Calculated Poisson's ratio and elastic constant C44 of elemental crystals

The following data cover 6 elemental crystals. For each crystal they give the Poisson's ratio and elastic constant C44, calculated with optB88-vdW in VASP.

```
crystal  structure  Poisson's ratio  C44 (GPa)
Ti             hcp           0.3360      38.93
Te          P3_121           0.2429      33.80
Hf             fcc           0.3119      63.06
Rh             fcc           0.2600     181.81
Si         diamond           0.2104      76.08
Fe             bcc           0.3098     104.51
```

At 0.3360, the Poisson's ratio of Ti is the highest in the set. At 0.2104, that of Si is the lowest. Knowing the elastic constant C44 of a crystal in this table says little about its Poisson's ratio.